Using HSEsol in VASP, we computed the band gap and net spin moment per atom of 9 crystals that contain iron. The table summarizes these results. The geometries come from an earlier relaxation with PBEsol. The mean atomic mass column requires no calculation. The formula alone determines it.

```
crystal,structure,band gap (eV),mean atomic mass (u),net moment per atom (μB)
Ba2NbFeO6,P4/mmm,0.000,51.9,0.49
Ba2FeMoO6,Fm-3m,0.000,52.2,0.40
BaFeO3,cubic perovskite,0.000,48.2,0.80
FeAg2SnS4,Fmm2,1.365,64.8,0.00
NaFeS2,P4_12_12,2.104,35.7,0.00
AlFeBi2O6,R-3,2.877,59.7,0.50
LiFeS2O8,C2/m,3.038,21.2,0.42
FeF3,ReO3 type,3.413,28.2,1.25
FeF2,rutile,3.519,31.3,0.00
```

No systematic dependence of the net spin moment per atom on the mean atomic mass appears in these data. We separate the 3 crystals that contain sulfur from the rest. Their mean net spin moment per atom is 0.14 μB, against 0.57 μB for the others.